### Debye temperature and longitudinal speed of sound of crystals of space group C2/m that contain nickel

Below are 11 crystals of space group C2/m that contain nickel. For each one, the table shows the Debye temperature and longitudinal speed of sound that come out of our EAM calculations in LAMMPS.

| crystal | elastic Debye temperature (K) | longitudinal speed of sound (km/s) |
|---|---|---|
| Fe4Co2NiPt | 292.3 | 4.450 |
| Fe4Ni3 | 460.5 | 6.037 |
| FeNi2Mo2 | 376.7 | 5.127 |
| NiCu2Pt | 313.1 | 4.387 |
| Fe3Ni2Pd | 325.7 | 4.801 |
| Fe3CoNi2 | 356.2 | 4.929 |
| Fe7Ni | 455.1 | 5.996 |
| Fe3Ni2 | 339.0 | 4.873 |
| NiCu4 | 366.7 | 4.991 |
| Ni12Pd2Pt | 368.8 | 5.006 |
| Co3Ni3Pt2 | 322.1 | 4.621 |

The table shows a clear tendency. Crystals whose longitudinal speed of sound is higher mostly have a Debye temperature that is higher too. Compare Fe4Co2NiPt with NiCu2Pt. With 4.450 km/s against 4.387 km/s, Fe4Co2NiPt has the higher longitudinal speed of sound, yet its Debye temperature of 292.3 K comes out lower than the 313.1 K we find for NiCu2Pt. Fe4Ni3 has the highest Debye temperature in the table, 460.5 K, and Fe4Co2NiPt has the lowest, 292.3 K.